### Calculated values of minimum direct gap and ionisation energy for films that contain carbon

The following table collects the calculated minimum direct gap and ionisation energy of 7 films that contain carbon. The calculations were carried out in SIESTA 5.4.2 at the revPBE level. Before these calculations, the structures were relaxed with PBEsol.

| crystal | crystal structure | film | minimum direct gap (eV) | ionisation energy (eV) |
|---|---|---|---|---|
| VGaC2(11-20) | P6_3mc | 8.2 Å | 0.6 | 4.1 |
| ZrSiC2(11-20) | P6_3mc | 6.6 Å | 1.0 | 3.1 |
| Rb4PdPtC4(11-20) | P-3m1 | 10.7 Å | 1.2 | 1.6 |
| Al3Ga10C2(0001) | – | 12 Å, Al at the surface | 0.4 | 3.3 |
| VAlC2(11-20) | P6_3mc | 4.9 Å | 0.5 | 4.2 |
| Si4GeC3(010) | Cm | 8.0 Å | 0.9 | 4.6 |
| MoSi3C4(11-20) | P3m1 | 4.6 Å | 0.2 | 4.9 |

The ionisation energy and the minimum direct gap tend to move in opposite directions across the table. The tendency does not hold for Si4GeC3(010) and Al3Ga10C2(0001). With an ionisation energy of 4.6 eV, Si4GeC3(010) exceeds Al3Ga10C2(0001) (3.3 eV), but the minimum direct gap of Si4GeC3(010), 0.9 eV, is larger than that of Al3Ga10C2(0001), 0.4 eV.